**Table of outward shift of the neighbours, maximum shift of a host atom and defect formation energy for gold vacancies**

The table below lists the outward shift of the neighbours, maximum shift of a host atom and defect formation energy of 14 gold vacancies, calculated with PBEsol in VASP 6.6.1.

```json
[
  {"crystal": "LiAuO", "crystal structure": "Cmme", "defect": "Au vacancy, cell of 23 atoms", "mean outward shift of neighbours (Å)": -0.2, "max. shift of a host atom (Å)": 0.856, "defect formation energy (eV)": 0.89},
  {"crystal": "BeAuSb", "crystal structure": "Cmc2_1", "defect": "Au vacancy, cell of 23 atoms", "mean outward shift of neighbours (Å)": -0.1, "max. shift of a host atom (Å)": 0.386, "defect formation energy (eV)": 0.14},
  {"crystal": "RbAuSe", "crystal structure": "Cmcm", "defect": "Au vacancy, +1.5% biaxial strain in the (001) plane, cell of 23 atoms", "mean outward shift of neighbours (Å)": 0.1, "max. shift of a host atom (Å)": 0.349, "defect formation energy (eV)": 1.05},
  {"crystal": "NaAuO2", "crystal structure": "Cmcm", "defect": "Au vacancy, cell of 31 atoms", "mean outward shift of neighbours (Å)": 0.2, "max. shift of a host atom (Å)": 0.333, "defect formation energy (eV)": 3.00},
  {"crystal": "In3Au2Sb", "crystal structure": "R3m", "defect": "Au vacancy (next to 7 In and 1 Sb), +2% biaxial strain in the (0001) plane, cell of 23 atoms", "mean outward shift of neighbours (Å)": -0.2, "max. shift of a host atom (Å)": 0.266, "defect formation energy (eV)": 1.01},
  {"crystal": "Li3Au", "crystal structure": "Fm-3m", "defect": "Au vacancy, cell of 31 atoms", "mean outward shift of neighbours (Å)": 0.0, "max. shift of a host atom (Å)": 0.188, "defect formation energy (eV)": 1.77},
  {"crystal": "YAuPb", "crystal structure": "half-Heusler", "defect": "Au vacancy, cell of 23 atoms", "mean outward shift of neighbours (Å)": -0.1, "max. shift of a host atom (Å)": 0.156, "defect formation energy (eV)": 1.64},
  {"crystal": "Y3Au2", "crystal structure": "P4/mbm", "defect": "Au vacancy, cell of 29 atoms", "mean outward shift of neighbours (Å)": 0.0, "max. shift of a host atom (Å)": 0.118, "defect formation energy (eV)": 2.48},
  {"crystal": "Au5Sn", "crystal structure": "R32", "defect": "Au vacancy (next to 9 Au and 3 Sn), cell of 23 atoms", "mean outward shift of neighbours (Å)": -0.1, "max. shift of a host atom (Å)": 0.096, "defect formation energy (eV)": 0.33},
  {"crystal": "MnAu", "crystal structure": "CsCl type", "defect": "Au vacancy, cell of 31 atoms", "mean outward shift of neighbours (Å)": -0.1, "max. shift of a host atom (Å)": 0.078, "defect formation energy (eV)": 1.59},
  {"crystal": "Nb3Au", "crystal structure": "Pm-3n", "defect": "Au vacancy, cell of 31 atoms", "mean outward shift of neighbours (Å)": -0.1, "max. shift of a host atom (Å)": 0.067, "defect formation energy (eV)": 3.75},
  {"crystal": "AgAu3", "crystal structure": "Cu3Au type", "defect": "Au vacancy, cell of 31 atoms", "mean outward shift of neighbours (Å)": 0.0, "max. shift of a host atom (Å)": 0.066, "defect formation energy (eV)": 0.71},
  {"crystal": "Ag7Au", "crystal structure": "Pmm2", "defect": "Au vacancy, cell of 31 atoms", "mean outward shift of neighbours (Å)": 0.0, "max. shift of a host atom (Å)": 0.049, "defect formation energy (eV)": 1.00},
  {"crystal": "Ba2AuPtAs2", "crystal structure": "P-6m2", "defect": "Au vacancy, cell of 23 atoms", "mean outward shift of neighbours (Å)": 0.0, "max. shift of a host atom (Å)": 0.048, "defect formation energy (eV)": 1.25}
]
```

The Au vacancy in LiAuO has the largest maximum shift of a host atom in the table, at 0.856 Å, and the Au vacancy in Ba2AuPtAs2 the smallest, at 0.048 Å. Knowing the outward shift of the neighbours of a crystal in this table tells you little about its maximum shift of a host atom.